## Results for crystals that contain silver: formation energy and density of states near the Fermi level

For 15 crystals that contain silver, the formation energy and density of states near the Fermi level were calculated with PBE using Quantum ESPRESSO, and the table gives the results. The mean atomic mass comes from the chemical formula, not from the calculations.

| crystal | structure | formation energy (eV/atom) | DOS within 0.2 eV of the Fermi level (states/eV per atom) | mean atomic mass (u) |
|---|---|---|---|---|
| Al2Cu2Ag | R3m | -0.0592 | 0.29 | 57.79 |
| Co3Ni2Ag | P-3m1 | 0.1552 | 1.16 | 67.01 |
| AlAg | CsCl type | 0.0306 | 0.44 | 67.43 |
| AlAg | P2/m | -0.0403 | 0.33 | 67.43 |
| Sr2TlAgO4 | P4/mmm | -1.3882 | 0.04 | 68.94 |
| Zn3CuAg | P3m1 | 0.0117 | 0.35 | 73.51 |
| GaNiCuAg | F-43m | -0.0192 | 0.44 | 74.96 |
| InAgO | P4/mmm | -0.2353 | 0.17 | 79.56 |
| LaAg3B2 | P6/mmm | 0.4137 | 0.51 | 80.69 |
| CoCuAg2 | R3m | 0.2499 | 0.75 | 84.55 |
| Zr6Ga2Ag | P-62m | -0.2670 | 1.05 | 88.30 |
| AgMo4 | Fmmm | 0.1934 | 0.65 | 98.33 |
| NiAg5Sn2 | Pm | 0.0279 | 0.39 | 104.43 |
| CdAg2 | Immm | -0.0554 | 0.30 | 109.38 |
| AgPtRh3 | R3m | 0.0985 | 1.54 | 122.34 |

In most pairs, the crystal with the higher density of states near the Fermi level also has the higher formation energy. Zr6Ga2Ag and Zn3CuAg run against this tendency: Zr6Ga2Ag has the higher density of states near the Fermi level (1.05 states/eV per atom against 0.35 states/eV per atom), yet its formation energy is lower, -0.2670 eV/atom against 0.0117 eV/atom. Another case runs against the trend. AgPtRh3 has a higher density of states near the Fermi level than LaAg3B2, 1.54 states/eV per atom against 0.51 states/eV per atom, but its formation energy of 0.0985 eV/atom is lower than the 0.4137 eV/atom of LaAg3B2. At 1.54 states/eV per atom, the density of states near the Fermi level of AgPtRh3 is the highest in the set, and at 0.04 states/eV per atom, that of Sr2TlAgO4 is the lowest.